### Calculated bulk modulus, formation energy and lattice parameter a for crystals of space group F-43m that contain oxygen

Listed here are the bulk modulus, formation energy and lattice parameter a of 11 crystals of space group F-43m that contain oxygen. All values were obtained from MACE-MPA-0 calculations run in MACE 0.3.16.

| crystal | bulk modulus (GPa) | formation energy (eV/atom) | a (Å) |
|---|---|---|---|
| SiCO4 | 184 | -1.835 | 6.863 |
| ZnIn4CdO8 | 130 | -1.631 | 9.190 |
| BaSrTiNbO6 | 162 | -3.095 | 8.118 |
| Al4CdCuO8 | 168 | -2.490 | 8.333 |
| Mg4TiSiO8 | 161 | -2.949 | 8.329 |
| CaMgRh4O8 | 149 | -1.443 | 8.825 |
| SiGe6O8 | 49 | -1.644 | 9.861 |
| MgAl4CdO8 | 175 | -2.833 | 8.322 |
| BaNaCePO6 | 134 | -2.628 | 8.035 |
| InCuIr4O8 | 133 | -0.699 | 8.851 |
| BaTaAlPbO6 | 163 | -2.755 | 8.001 |

A higher bulk modulus mostly goes together with a smaller lattice parameter a in this table. Exceptions exist, such as Al4CdCuO8 compared with BaNaCePO6. The bulk modulus of Al4CdCuO8 (168 GPa) is higher than that of BaNaCePO6 (134 GPa), but its lattice parameter a (8.333 Å) is larger than 8.035 Å.